Crystals of space group P-4m2 that contain carbon, calculated lattice parameter a, bulk modulus and density

Below are the lattice parameter a, bulk modulus and density of 9 crystals of space group P-4m2 that contain carbon. The values come from r2SCAN calculations done in the unnamed plane-wave code, not from measurement.

<table>
<tr><th>crystal</th><th>a (Å)</th><th>bulk modulus (GPa)</th><th>density (g/cm³)</th></tr>
<tr><td>GePb2C</td><td>4.0822</td><td>58.2</td><td>8.285</td></tr>
<tr><td>GePb4C3</td><td>3.8760</td><td>69.7</td><td>8.929</td></tr>
<tr><td>GeSn2C</td><td>3.9303</td><td>80.2</td><td>6.113</td></tr>
<tr><td>GeSn4C3</td><td>3.7502</td><td>104.4</td><td>6.454</td></tr>
<tr><td>Si2GeC</td><td>3.4566</td><td>124.3</td><td>3.877</td></tr>
<tr><td>Si3C</td><td>3.4289</td><td>132.4</td><td>2.718</td></tr>
<tr><td>Si4GeC3</td><td>3.2261</td><td>168.6</td><td>3.701</td></tr>
<tr><td>TaSiC2</td><td>3.2207</td><td>204.9</td><td>7.839</td></tr>
<tr><td>TaNbC2</td><td>3.4106</td><td>225.9</td><td>8.820</td></tr>
</table>

The largest lattice parameter a belongs to GePb2C, at 4.0822 Å. The smallest belongs to TaSiC2, at 3.2207 Å. In most cases, the crystal with the larger lattice parameter a has the lower bulk modulus. Against the tendency, the bulk modulus of GeSn2C is higher than that of GePb4C3 (80.2 GPa against 69.7 GPa), even though GeSn2C has the larger lattice parameter a (3.9303 Å against 3.8760 Å). The 4 crystals that contain silicon have a mean lattice parameter a of 3.3331 Å, the others one of 3.8099 Å.